### Median optical transition energy, extinction coefficient at 589 nm and refractive index at 193 nm across crystals that contain copper

We calculate the median optical transition energy, extinction coefficient at 589 nm and refractive index at 193 nm of 6 crystals that contain copper with r2SCAN (shifted to the HSE06 gap), running VASP, and collect the results in this table. The formula alone fixes the mean atomic mass, so this column is not a calculated result.

```
crystal             median optical transition energy (eV)  mean atomic mass (u)  extinction coefficient at 589 nm  refractive index at 193 nm
In4Cu4Se7S (Imm2)                                   4.929                  81.1                             0.513                         2.4
ZnCu2GeSe4 (I-42m)                                  4.811                  72.6                             0.892                         2.4
In4Cu4SeS7 (Imm2)                                   5.797                  63.6                             0.299                         2.5
ZnCu2GeS4 (I-4)                                     6.360                  49.2                             0.129                         2.5
AlCuS2 (I-42d)                                      7.892                  38.7                             0.000                         2.2
AlCuS2 (P1)                                         7.389                  38.7                             0.009                         2.6
```

Sorting the crystals by median optical transition energy gives exactly the reverse of their order by extinction coefficient at 589 nm, without exception. ZnCu2GeSe4 shows the lowest median optical transition energy (4.811 eV), while AlCuS2 (I-42d) shows the highest (7.892 eV).